Computed ionisation energy and band gap of films that contain tin

Using HSE03 in VASP, we calculated the ionisation energy and band gap of 11 films that contain tin, which the table below summarizes. Prior to these calculations, the structures were relaxed with PBEsol.

| crystal | crystal structure | film | ionisation energy (eV) | band gap (eV) |
|---|---|---|---|---|
| Sn2SeS(110) | – | 8 Å, S at the surface | 4.70 | 1.0 |
| SnSe(110) | – | 8 Å, Se at the surface | 4.72 | 1.0 |
| Ge2SnTe3(010) | Cm | 6.4 Å | 4.79 | 0.7 |
| Si3SnH(100) | – | 13 Å, H-capped, H at the surface | 4.94 | 1.3 |
| Si3Ge2Sn(11-20) | P3m1 | 6.0 Å, H-capped | 5.03 | 1.9 |
| Cd2SnPb2S5(11-20) | R3m | 8.0 Å | 5.11 | 1.8 |
| SnS(010) | Pnma | 8.0 Å | 5.41 | 1.5 |
| Cs2SnI6(111) | Fm-3m | 6.7 Å | 6.21 | 1.2 |
| TiSnS4(110) | Imma | 7.5 Å | 6.48 | 1.2 |
| TiSnO4(100) | I-4m2 | 5.8 Å | 7.30 | 3.4 |
| GeSnO4(010) | P2_1/c | 9.3 Å | 9.19 | 3.1 |

Of the crystals in the table, GeSnO4(010) has the highest ionisation energy (9.19 eV) and Sn2SeS(110) the lowest ionisation energy (4.70 eV). The band gap mostly increases together with the ionisation energy. TiSnS4(110) departs from this trend. Its ionisation energy is higher than that of Si3Ge2Sn(11-20) (6.48 eV against 5.03 eV), yet its band gap is smaller (1.2 eV against 1.9 eV). The comparison of Cs2SnI6(111) with Cd2SnPb2S5(11-20) gives another counterexample. Of the two, Cs2SnI6(111) has the higher ionisation energy, 6.21 eV against 5.11 eV. Its band gap, however, is smaller than that of Cd2SnPb2S5(11-20), 1.2 eV against 1.8 eV.